Here are 17 crystals that contain zinc with their formation energy, band gap, density and volume per atom, calculated with HSE06 using VASP.

| crystal | structure | formation energy (eV/atom) | band gap (eV) | density (g/cm³) | volume per atom (Å³) |
|---|---|---|---|---|---|
| ZnAlNO | Pmc2_1 | -1.61 | 3.4 | 4.58 | 11.1 |
| MgZn3Cd2S6 | P31m | -0.95 | 2.9 | 3.97 | 22.2 |
| MgZnCd2Te4 | Pm | -0.69 | 1.9 | 5.15 | 33.2 |
| ZnBeO2 | I-42d | -2.18 | 4.6 | 4.89 | 9.0 |
| ZnSiO3 | Amm2 | -2.32 | 4.8 | 3.59 | 13.1 |
| MgZnTe2 | Pmc2_1 | -0.81 | 2.5 | 4.57 | 31.4 |
| Zn2GaPN4 | I-4 | -0.56 | 3.9 | 5.62 | 10.6 |
| ZnCuAgSnSe4 | C2 | -0.50 | 1.0 | 5.57 | 25.0 |
| Zn2AlCuTe4 | Aem2 | -0.55 | 1.8 | 5.36 | 28.4 |
| Zn2PbO4 | Cmmm | -1.20 | 1.5 | 7.58 | 12.6 |
| Zn3SnO | Pm-3m | -0.14 | 0.0 | 6.90 | 15.9 |
| MgZnGaAgS4 | I-4 | -0.93 | 3.0 | 3.83 | 21.5 |
| ZnPb4Te5 | C2/m | -0.40 | 0.3 | 7.79 | 32.7 |
| Zn3TeS2 | Cmc2_1 | -0.80 | 2.9 | 4.74 | 22.6 |
| Zn2GeO4 | Cmmm | -1.56 | 2.9 | 6.06 | 10.5 |
| Zn6TeS5 | P31m | -0.86 | 2.8 | 4.42 | 21.3 |
| ZnSnAsP | P-4 | -0.26 | 1.2 | 5.00 | 24.1 |

The highest formation energy belongs to Zn3SnO (-0.14 eV/atom), while ZnSiO3 has the lowest (-2.32 eV/atom). On the whole, the formation energy falls as the band gap rises in this table. Against this, Zn2GaPN4 has a larger band gap than Zn2PbO4 (3.9 eV against 1.5 eV), while its formation energy is higher: -0.56 eV/atom against -1.20 eV/atom. The 6 crystals that contain oxygen have a mean formation energy of -1.50 eV/atom, and the others one of -0.66 eV/atom.